Change in volume per atom and distance to the site's neighbours of point defects in crystals that contain lanthanum

For 13 point defects in crystals that contain lanthanum, the table gives the change in volume per atom and distance to the site's neighbours that PET-OMat-S calculations in UPET yield.

```
crystal,crystal structure,defect,change in volume (%),mean distance to neighbours (Å)
LaRu2Si2,I4/mmm,25% Sb,5.84,2.593
LaLuO3,Pnma,4.17% Cl,3.03,2.689
LaVO4,P2_1/c,"Sn-doped, cell of 24 atoms",2.86,1.989
Na2La2Si3O10,I4/mmm,10% F,1.97,1.843
LaCu2Ge2,I4/mmm,"Au-doped, cell of 25 atoms",1.67,2.592
LaAsO4,I4_1/a,"Sb-doped, cell of 60 atoms",0.85,1.906
La4Zr3HfO14,R-3m,"F-doped, cell of 44 atoms",0.32,2.217
LaZnNi,P-62m,"Fe-doped, cell of 27 atoms",0.05,2.588
La2SeO2,P-3m1,"Eu-doped, cell of 30 atoms",-0.32,2.463
LaGa3Cu,I4mm,"Co-doped, cell of 25 atoms",-0.34,2.379
LaYAl2O6,R32,"Zr-doped, cell of 40 atoms",-0.58,2.151
La5Sb3,P6_3/mcm,"Y-doped, cell of 32 atoms",-0.77,3.337
CsLaS2,R-3m,"Cd-doped, cell of 28 atoms",-1.66,2.903
```

We find no clear pattern between the distance to the site's neighbours and the change in volume per atom in these crystals. Although the distance to the site's neighbours of LaRu2Si2 with 25% Sb (2.593 Å) almost equals that of Au-doped LaCu2Ge2 (2.592 Å), their changes in volume per atom differ clearly: 5.84 % against 1.67 %. Of all entries, LaRu2Si2 with 25% Sb has the largest change in volume per atom, at 5.84 %, and Cd-doped CsLaS2 the smallest change in volume per atom, at −1.66 %.